# Calculated formation energy and density of states near the Fermi level of crystals that contain cadmium

The 16 crystals that contain cadmium in the table below are compared by their formation energy and density of states near the Fermi level, which were computed with GPAW at the PBEsol level. Unlike the other columns, the mean atomic mass was not calculated but taken from the formula of each crystal.

| crystal | mean atomic mass (u) | formation energy (eV/atom) | DOS within 0.2 eV of the Fermi level (states/eV per atom) |
|---|---|---|---|
| Y2MgCdNi (Cmmm) | 74.6 | −0.352 | 0.83 |
| MnCd2 (P4/mmm) | 93.3 | 0.344 | 0.69 |
| CdCoS2 (R3m) | 58.9 | −0.307 | 0.57 |
| NbCd2C2 (Imm2) | 68.3 | 0.860 | 0.49 |
| CdNiHg2Pb2 (R-3m) | 164.4 | 0.099 | 0.47 |
| CdAu2Sn (F-43m) | 156.3 | 0.009 | 0.36 |
| InCd2 (I4/mmm) | 113.2 | 0.052 | 0.36 |
| Mg5Cd3 (Pmm2) | 57.3 | −0.063 | 0.33 |
| Cd3Cu5 (Pmm2) | 81.9 | 0.112 | 0.32 |
| Al4CdPt (R-3m) | 69.2 | −0.345 | 0.31 |
| Li2InCd (Heusler) | 60.3 | −0.287 | 0.28 |
| Cd3TeSe2 (I4/mmm) | 103.8 | −0.377 | 0.25 |
| ZnCd2TeSe2 (P-3m1) | 96.0 | −0.349 | 0.24 |
| TiCdTeO2 (P4/mmm) | 64.0 | −1.459 | 0.23 |
| CaCd2S3 (Cmmm) | 60.2 | −0.789 | 0.18 |
| Al2CdSiO6 (P-6m2) | 29.0 | −1.977 | 0.06 |

- Of all the crystals in the table, NbCd2C2 has the highest formation energy at 0.860 eV/atom, while Al2CdSiO6 has the lowest formation energy at −1.977 eV/atom.
- Crystals with a higher density of states near the Fermi level tend to have a higher formation energy as well, although this is a general tendency and not a strict rule.
- When Y2MgCdNi and Cd3Cu5 are compared, the tendency is reversed: Y2MgCdNi has the higher density of states near the Fermi level, 0.83 states/eV per atom against 0.32 states/eV per atom, yet its formation energy is lower, −0.352 eV/atom against 0.112 eV/atom.